We calculated the band gaps of 6 crystals that contain selenium using r2SCAN+rVV10 as implemented in VASP 6.6.1. The table below collects the values. The atomic positions and cells came from an earlier relaxation with PBE+D3(BJ). The mean atomic mass in the table was not a result of the calculations. It followed directly from the chemical formula.

```
crystal            mean atomic mass (u)  band gap (eV)
Zr2W2Se3S5 (P3m1)                 78.95            0.0
TiPtSe4 (P2/m)                    93.14            0.0
NbBiSe4 (P-6m2)                  102.96            0.0
Bi2Te2Se (R-3m)                  150.43            0.2
ZrHf3Se8 (P2/m)                  104.87            0.5
ZrHfSeS5 (Pm)                     63.62            0.9
```

No clear link between the band gap and the mean atomic mass emerged from these values. For the 3 crystals that contain zirconium, the average band gap was 0.5 eV. The remaining crystals averaged 0.1 eV.